### Table of mean nearest-neighbour distance, formation energy and density for crystals of space group Cm

Calculated values of mean nearest-neighbour distance, formation energy and density are tabulated for 9 crystals of space group Cm. The method is PBEsol and the program VASP 6.6.1.

```
crystal	mean nearest-neighbour distance (Å)	formation energy (eV/atom)	density (g/cm³)
Ti2CuW2	2.647	0.1031	11.6
Ta3Nb2VAsP5	2.472	-0.9542	9.1
In3SbAsN	2.390	0.0940	6.2
In4B2Sb2AsP3	2.356	0.0626	5.9
CdSnO2	2.130	-1.2538	5.9
ScIn3N4	2.126	-0.4546	6.1
Ga3BP3N	1.984	-0.2152	4.3
Sc2Al3InCd3O12	1.978	-2.4154	5.4
CaNbVO6	1.852	-2.8078	4.0
```

At 2.647 Å, the mean nearest-neighbour distance of Ti2CuW2 is the largest in the table. That of CaNbVO6, 1.852 Å, is the smallest. On the whole, the density is higher where the mean nearest-neighbour distance is larger. Compare In4B2Sb2AsP3 with ScIn3N4: the mean nearest-neighbour distance is 2.356 Å and 2.126 Å respectively, so In4B2Sb2AsP3 has the larger mean nearest-neighbour distance, yet its density is lower (5.9 g/cm³ against 6.1 g/cm³).